## Calculated density and volume per atom of crystals of space group R-3m

For 9 crystals of space group R-3m, the table gives the density and volume per atom as calculated with PET-MAD-S 1.6 in UPET 0.3.1. Unlike the other columns, the mean atomic mass is taken from the formula, not from the calculations.

```
crystal	density (g/cm³)	mean atomic mass (u)	volume per atom (Å³)
Al4C3	2.96	21	11.5
BaGeF6	4.86	40	13.8
BaCdF4	5.56	54	16.2
Zr2Ti3N5	6.21	40	10.6
TiMoC2	6.83	42	10.2
Ag4Te3	7.75	116	24.9
GaIn4N5	8.32	60	12.0
Bi4TeSe3	8.47	150	29.4
Au4C3	12.60	118	15.5
```

Of the crystals in the table, Bi4TeSe3 has the largest volume per atom, 29.4 Å³, and TiMoC2 the smallest volume per atom, 10.2 Å³. In most cases, where the volume per atom is larger, the mean atomic mass is higher too. Compare Al4C3 and TiMoC2: the first has the larger volume per atom, 11.5 Å³ against 10.2 Å³, but its mean atomic mass is lower, 21 u against 42 u.